Fermi velocity and density for a set of crystals of two elements

The calculations used PBE in GPAW 26.7.0 and cover 12 crystals of two elements. For each, the table gives the Fermi velocity and density.

```
crystal             mean Fermi velocity (×10⁵ m/s)  density (g/cm³)
PtGe (zinc blende)                           9.183             10.0
AlTl3 (P-6m2)                                8.680              9.5
AlSb (Pmmn)                                  7.215              5.2
PbC3 (P-4m2)                                 6.544              8.2
Cu3Pt (P2/m)                                 6.307             12.1
CoSi2 (I4/mmm)                               5.764              5.3
PtO2 (fluorite)                              4.820             11.7
VC (P6_3/mmc)                                3.631              4.9
TiTa (CsCl type)                             3.629             10.8
V2H (C222)                                   3.300              5.7
PdPt (I4_1/amd)                              2.639             16.3
MnCo3 (P2/m)                                 2.473              8.3
```

The Fermi velocity is highest for PtGe and lowest for MnCo3. The data give no clear sign that the Fermi velocity depends on the density. The density is almost equal for PbC3 (8.2 g/cm³) and MnCo3 (8.3 g/cm³), whereas the Fermi velocity is 6.544 ×10⁵ m/s and 2.473 ×10⁵ m/s, respectively.